**A table of crystals of space group Pm with their volume per atom and transverse speed of sound**

For 15 crystals of space group Pm, the table gives the volume per atom and transverse speed of sound. These are calculated values, obtained with PET-OMat-S in UPET 0.3.1. Note the difference in origin: the mean atomic mass follows from the formula, while the other values were calculated.

```
crystal        mean atomic mass (u)  volume per atom (Å³)  transverse speed of sound (km/s)
Mg3ZnCdTe5                    88.87                 33.89                               1.8
Mg2Zn2CdTe5                   92.98                 32.88                               1.8
Sn6Pb2Te2Se5S                113.05                 29.97                               1.3
In4SbAsP2                     89.74                 29.68                               2.2
In2AsP                        83.88                 28.02                               2.4
Ga6Sb3As2P                    80.37                 26.34                               2.5
TaW4Mo3                      150.52                 16.52                               2.5
Ti4Nb4Si5Ge3                  57.59                 16.01                               3.0
CoPt7Si8                     103.07                 14.85                               2.3
Ni2Pt2SiGe3                   94.19                 14.84                               2.2
HfVW2Si4                      88.68                 14.77                               3.0
HfNi2PtSi4                    75.41                 14.71                               2.2
Co2NiPtSi4                    60.50                 12.78                               3.2
Al2CoCu7                      55.77                 12.34                               2.4
ScAlGa2N4                     33.43                 12.17                               4.2
```

The volume per atom and the transverse speed of sound tend to move in opposite directions: crystals with a larger volume per atom usually have a lower transverse speed of sound. One exception: Ga6Sb3As2P has a larger volume per atom than HfNi2PtSi4 (26.34 Å³ against 14.71 Å³), while its transverse speed of sound is higher (2.5 km/s against 2.2 km/s).

Ti4Nb4Si5Ge3 and Al2CoCu7 also go against the tendency. Although Ti4Nb4Si5Ge3 has the larger volume per atom (16.01 Å³ compared with 12.34 Å³), its transverse speed of sound (3.0 km/s) is higher than that of Al2CoCu7 (2.4 km/s). The volume per atom hardly differs between Al2CoCu7 (12.34 Å³) and ScAlGa2N4 (12.17 Å³). Their transverse speeds of sound, however, are quite different, 2.4 km/s against 4.2 km/s. Of all the crystals in the table, ScAlGa2N4 has the highest transverse speed of sound, 4.2 km/s, and Sn6Pb2Te2Se5S the lowest, 1.3 km/s.